The data cover 8 crystals of three elements. Their Poisson's ratio, mean nearest-neighbour distance, elastic constant C12 and density were computed in GPAW 26.7.0 at the LDA level.

| crystal | structure | Poisson's ratio | mean nearest-neighbour distance (Å) | C12 (GPa) | density (g/cm³) |
|---|---|---|---|---|---|
| Au4BrN | P-43m | 0.495 | 2.06 | 86.7 | 11.2 |
| CdHg2S3 | I-4m2 | 0.385 | 2.51 | 45.0 | 6.9 |
| GaInS3 | R3c | 0.361 | 2.41 | 86.3 | 4.8 |
| GaTlSe2 | I4/mcm | 0.292 | 2.61 | 24.6 | 7.4 |
| SiGe2Pb | P-4m2 | 0.273 | 2.49 | 30.4 | 6.3 |
| Mg3CdO4 | Pm-3m | 0.261 | 2.17 | 111.5 | 5.1 |
| HfTaC2 | P-3m1 | 0.245 | 2.27 | 141.6 | 13.3 |
| ScNiSb | half-Heusler | 0.241 | 2.58 | 69.6 | 7.1 |

The elastic constant C12 mostly falls as the mean nearest-neighbour distance rises. Crystals with a larger mean nearest-neighbour distance usually show a lower elastic constant C12. HfTaC2 and Au4BrN form an exception. The mean nearest-neighbour distance of HfTaC2 is 2.27 Å, against 2.06 Å for Au4BrN. The elastic constant C12 of HfTaC2 is 141.6 GPa, which is higher than the 86.7 GPa of Au4BrN.